Results on band gaps for crystals of the ReO3 type

This report covers 6 crystals of the ReO3 type. Their band gaps were obtained from LDA calculations carried out in Elk and are given in the following table. All calculations start from structures that had previously been relaxed with PBEsol. The mean atomic mass is given by the composition and is therefore independent of the calculations reported here.

```
crystal  band gap (eV)  mean atomic mass (u)
AlF3             7.380                 20.99
YF3              7.056                 36.48
ScF3             6.177                 25.49
InF3             3.590                 42.95
WO3              0.539                 57.96
WSe3             0.000                105.19
```

In general, the higher the mean atomic mass, the smaller the band gap, with some exceptions. This does not hold for YF3 and ScF3. The mean atomic mass is 36.48 u for YF3 and 25.49 u for ScF3, while the band gap is 7.056 eV and 6.177 eV, so the band gap of YF3 is larger.